## Crystals of space group Cm: effective electron mass and effective hole mass

Calculations with LDA in GPAW gave the effective electron mass and effective hole mass of 13 crystals of space group Cm. The table shows the results. The geometries come from an earlier relaxation with rev-vdW-DF2. The column for mean atomic mass does not come from the calculations. It is taken from the formula.

| crystal | electron mass (mₑ) | mean atomic mass (u) | hole mass (mₑ) |
|---|---|---|---|
| As4Te3S3 | 0.160 | 77.9 | 0.31 |
| Sn8Se5S3 | 0.204 | 90.0 | 0.29 |
| Sn8Se3S5 | 0.209 | 84.2 | 0.34 |
| Ge6Sn2Se7S | 0.220 | 78.6 | 0.34 |
| Ge6Sn2SeS7 | 0.236 | 61.0 | 0.47 |
| GaInS2 | 0.266 | 62.2 | 0.38 |
| GeSn3O4 | 0.308 | 61.6 | 1.16 |
| CdSnIBr3 | 0.536 | 99.6 | 1.11 |
| CdSnI3Br | 0.541 | 115.3 | 0.94 |
| ZnPb3O4 | 0.584 | 93.9 | 0.47 |
| Mo4Te7S | 0.605 | 109.1 | 3.01 |
| MgGeO2 | 0.859 | 32.2 | 1.81 |
| B5SbN6 | 1.058 | 21.7 | 1.26 |

There is a trend between the effective electron mass and the effective hole mass. Crystals with a larger effective electron mass mostly show a larger effective hole mass. ZnPb3O4 and GeSn3O4 break the pattern. The effective electron mass is 0.584 mₑ for ZnPb3O4 and 0.308 mₑ for GeSn3O4. The effective hole mass is 0.47 mₑ for ZnPb3O4 and 1.16 mₑ for GeSn3O4, so that of ZnPb3O4 is smaller. The 7 crystals that contain sulfur have a mean effective electron mass of 0.271 mₑ. The others have a mean of 0.648 mₑ.